CP2K 2026.2 calculations with optB88-vdW gave the densities of states near the Fermi level of the 8 crystals of three elements in the table. The calculations use structures relaxed previously with PBE. Mean atomic masses come from the chemical formulas, not from the calculations.

| crystal | DOS within 0.2 eV of the Fermi level (states/eV per atom) | mean atomic mass (u) |
|---|---|---|
| KAgF3 (I4/mcm) | 0.25 | 40.79 |
| TaSiC2 (P6_3mc) | 0.35 | 58.26 |
| LiGa2Ru (Heusler) | 0.44 | 61.86 |
| BaTaO3 (cubic perovskite) | 0.25 | 73.26 |
| ZrTa2N3 (P-62m) | 0.26 | 82.52 |
| Ta2NbGe6 (C222) | 0.38 | 98.95 |
| HfPtSi2 (Pmc2_1) | 0.49 | 107.44 |
| CdAuSn2 (P-6m2) | 0.48 | 136.70 |

Crystals that contain tantalum (4 in the table) average 0.31 states/eV per atom in density of states near the Fermi level, while the others average 0.41 states/eV per atom. On the whole, the density of states near the Fermi level is higher for crystals whose mean atomic mass is higher.

The tendency fails for BaTaO3 compared with TaSiC2. Its mean atomic mass is higher (73.26 u against 58.26 u), but its density of states near the Fermi level is lower (0.25 states/eV per atom against 0.35 states/eV per atom). ZrTa2N3 is another exception: its mean atomic mass is higher than that of LiGa2Ru (82.52 u against 61.86 u), yet its density of states near the Fermi level, 0.26 states/eV per atom, is lower than the 0.44 states/eV per atom of LiGa2Ru.